Calculations with rSCAN in VASP provide the volume per atom and formation energy of the 12 crystals that contain niobium shown in the table below.

```
crystal              volume per atom (Å³)  formation energy (eV/atom)
TaNbC2 (P4/mmm)                    11.243                       -0.68
HfNbN2 (P-6m2)                     11.018                       -1.64
Sr2NbSnO6 (P4/mmm)                 13.487                       -2.75
NbRuCN (P3m1)                      10.800                       -0.14
TaNb2N3 (R32)                      10.956                       -1.31
Rb2NbBiO6 (Fm-3m)                  14.189                       -1.92
NbCrCN (P3m1)                       9.819                       -0.32
NbAl5 (P6_322)                     16.006                       -0.24
Li2NbVO6 (Fm-3m)                   11.236                       -2.40
Zr2NbO6 (P-3m1)                    10.706                       -3.36
NbW4MoSi8Ge4 (Amm2)                14.130                       -0.20
Ta2NbC3 (P-3m1)                    11.201                       -0.70
```

The table offers no clear connection between the volume per atom of a crystal and its formation energy. Separating out the 4 crystals that contain oxygen gives a mean formation energy of -2.61 eV/atom for this group and -0.65 eV/atom for the others.